## Computed elastic constant C11, transverse speed of sound and volume per atom for crystals of space group Fm-3m that contain bromine

The elastic constant C11, transverse speed of sound and volume per atom of 10 crystals of space group Fm-3m that contain bromine are listed in the table below. All values were calculated at the PBEsol level with VASP 6.6.1.

```
crystal,C11 (GPa),transverse speed of sound (km/s),volume per atom (Å³)
Cs2SnBr6,16.88,1.2,35.056
Cs2ZrBr6,17.22,1.2,34.962
Rb2SnBr6,18.82,1.2,33.341
K2SnBr6,19.55,1.3,32.401
Rb2PdBr6,20.82,1.2,30.506
Cs2NaYBr6,36.75,1.5,35.368
Cs2AgBiBr6,46.04,1.4,35.007
Cs2InAgBr6,46.07,1.5,32.510
Cs2CdPbBr6,49.68,1.4,36.525
Ba2LiBrO6,129.83,2.9,12.839
```

No consistent trend linking the volume per atom to the elastic constant C11 can be identified from the values listed.